# Crystals of space group P6_3/mmc that contain manganese: minimum optical phonon frequency, volume per atom, maximum zone-centre phonon frequency without LO shift and density

The table lists 7 crystals of space group P6_3/mmc that contain manganese with their minimum optical phonon frequency, volume per atom, maximum zone-centre phonon frequency without LO shift and density. All values were calculated with PBEsol in the unnamed plane-wave code.

```
crystal	min. optical phonon at Γ (cm⁻¹)	volume per atom (Å³)	max. phonon at Γ, no LO shift (cm⁻¹)	density (g/cm³)
TaMn2	78.94	12.67	321.0	12.7
MnPtGe	59.76	14.45	234.1	12.4
MnRuGe	-86.48	13.18	275.8	9.6
MnNiSn	79.62	14.36	247.7	9.0
Mn3Si	143.34	10.93	385.9	7.3
Ba2Mn2As2O	41.78	23.05	394.0	5.7
MnAl2Si	155.06	13.54	410.7	4.2
```

Of all crystals here, TaMn2 has the highest density. Its value is 12.7 g/cm³. The lowest density belongs to MnAl2Si, with 4.2 g/cm³. In most cases, a crystal with a higher density has a lower maximum zone-centre phonon frequency without LO shift. This is a tendency, not a law. MnNiSn and TaMn2 are a counterexample. With 12.7 g/cm³ against 9.0 g/cm³, TaMn2 has the higher density. But its maximum zone-centre phonon frequency without LO shift is higher: 321.0 cm⁻¹, against 247.7 cm⁻¹ for MnNiSn. Read negative entries as imaginary frequencies. Where one appears, the structure is not stable in this form.